# Calculated volume per atom, density and maximum atomic spin moment of crystals of space group P-62m

The following table contains calculated values of volume per atom, density and maximum atomic spin moment for 11 crystals of space group P-62m. The calculations were carried out in VASP 6.6.1 with PBEsol.

| crystal | volume per atom (Å³) | density (g/cm³) | max. spin moment of an atom (μB) |
|---|---|---|---|
| Sc3TiO6 | 13.9 | 3.3 | 0.38 |
| La3TiO6 | 19.8 | 4.7 | 0.45 |
| CoMoGe | 13.1 | 9.6 | 0.71 |
| Co2Si | 10.9 | 7.4 | 1.03 |
| Zr3HfCr2N6 | 10.5 | 8.4 | 1.15 |
| Li6CoPb2 | 18.0 | 5.3 | 1.37 |
| Y3VO6 | 16.6 | 4.1 | 1.66 |
| Fe6Ge2B | 11.0 | 8.2 | 2.25 |
| MnNiP | 10.9 | 7.3 | 2.26 |
| Y3CrO6 | 16.6 | 4.1 | 2.63 |
| Li6FePb2 | 18.6 | 5.1 | 2.77 |

No clear relation between volume per atom and maximum atomic spin moment can be seen in this table. The maximum atomic spin moment ranges from 0.38 μB for Sc3TiO6 to 2.77 μB for Li6FePb2.